**Density and mean nearest-neighbour distance of crystals that contain nitrogen**

Here is a table of 8 crystals that contain nitrogen with their density and mean nearest-neighbour distance, all calculated with rVV10 in the unnamed plane-wave code.

\begin{tabular}{lrrr}
\hline
crystal & structure & density (g/cm³) & mean nearest-neighbour distance (Å) \\
\hline
Ta2NbCN2 & Pm & 11.370 & 2.11 \\
W2N3 & P6\_3/mmc & 11.808 & 2.07 \\
ScBN2 & P-3m1 & 3.400 & 1.86 \\
InB5PN5 & P3m1 & 3.444 & 1.70 \\
ScB2N3 & Amm2 & 2.898 & 1.55 \\
H4SeC9N2 & C2/m & 2.148 & 1.27 \\
H3C8N2O2 & P2\_1 & 1.668 & 1.21 \\
H4SeCN2 & P2\_1/c & 2.010 & 1.17 \\
\hline
\end{tabular}

The mean nearest-neighbour distance is largest for Ta2NbCN2, with 2.11 Å, and smallest for H4SeCN2, with 1.17 Å. If you compare mean nearest-neighbour distances and densities, the crystals with the larger mean nearest-neighbour distances mostly also have the higher densities. The trend does not hold everywhere. Ta2NbCN2 has a larger mean nearest-neighbour distance than W2N3 (2.11 Å vs. 2.07 Å), and still its density (11.370 g/cm³) is lower than that of W2N3 (11.808 g/cm³).